**Computed mean nearest-neighbour distance, band gap and density of crystals that contain oxygen**

This page collects 13 crystals that contain oxygen together with their mean nearest-neighbour distance, band gap and density, which we calculated with revTPSS using VASP.

```
crystal    structure  mean nearest-neighbour distance (Å)  band gap (eV)  density (g/cm³)
HfSnO4        I4_1/a                               2.0214            3.1              8.9
BaSn2PbO6       Amm2                               2.1874            1.3              7.9
LaLuAl2O6       Imm2                               1.9667            4.4              7.5
SnO2        P4_2/mnm                               2.0808            0.9              6.7
ZnCdO2           R3m                               2.0301            0.0              6.1
BaTiO3          Amm2                               2.1437            1.9              6.0
Sr2LaNbO6       I4/m                               2.1767            3.0              5.4
GeO2        I4_1/amd                               1.8961            2.2              5.3
Mn2FeO4       spinel                               1.9664            0.0              5.1
LiCoO2          R-3m                               1.9636            1.4              5.1
Cr2FeO4       spinel                               1.9829            0.0              5.1
LiNbO3           R-3                               1.9535            3.8              4.3
LiBO2         P2_1/c                               1.5004            5.8              2.2
```

There is a general tendency for the density to be higher in crystals whose mean nearest-neighbour distance is larger, with some exceptions. The tendency does not hold for Sr2LaNbO6 and HfSnO4. Although the mean nearest-neighbour distance of Sr2LaNbO6 is larger (2.1767 Å against 2.0214 Å), its density is lower than that of HfSnO4 (5.4 g/cm³ against 8.9 g/cm³). Likewise, BaTiO3 has a larger mean nearest-neighbour distance than LaLuAl2O6, with 2.1437 Å against 1.9667 Å, and still its density of 6.0 g/cm³ is lower than the 7.5 g/cm³ found for LaLuAl2O6. Splitting the table helps here: the 3 crystals that contain tin reach a mean density of 7.8 g/cm³, and the remaining ones 5.2 g/cm³.